**Computed change in volume per atom, distance to the site's neighbours and gap between filled and empty levels for selenium-doped crystals that contain silicon**

This table gives calculated change in volume per atom, distance to the site's neighbours and gap between filled and empty levels for 7 selenium-doped crystals that contain silicon. The calculations used r2SCAN and were run in the unnamed code.

```
crystal	crystal structure	defect	change in volume (%)	mean distance to neighbours (Å)	gap between filled and empty levels (eV)
CdCu2SiTe4	I-42m	Se-doped, cell of 32 atoms	-1.3	2.4946	0.7
Cu2HgSiTe4	I-42m	Se-doped, cell of 32 atoms	-1.3	2.5103	0.2
CdSiP2	I-42d	Se-doped, cell of 40 atoms	0.3	2.6702	1.4
Si	Cmcm	Se-doped, cell of 36 atoms	0.7	2.5438	0.0
CdAg2SiS4	Pmn2_1	Se-doped, cell of 32 atoms	0.9	2.2668	1.4
MgCu2SiS4	Pmn2_1	Se-doped, cell of 32 atoms	1.0	2.4091	2.1
ZnCu2SiS4	Pmn2_1	Se-doped, cell of 32 atoms	1.1	2.3826	1.7
```

On the whole, the gap between filled and empty levels and the change in volume per atom rise together, though not in every case. The tendency does not hold for Se-doped CdCu2SiTe4 and Se-doped Si. With 0.7 eV, Se-doped CdCu2SiTe4 has a larger gap between filled and empty levels than Se-doped Si (0.0 eV), while its change in volume per atom, −1.3 %, is smaller than that of Se-doped Si (0.7 %). Averaged over the 3 crystals that contain sulfur, the gap between filled and empty levels is 1.7 eV. For the others it is 0.6 eV. Se-doped MgCu2SiS4 has the largest gap between filled and empty levels in the table, at 2.1 eV. Se-doped Si has the smallest gap between filled and empty levels, at 0.0 eV.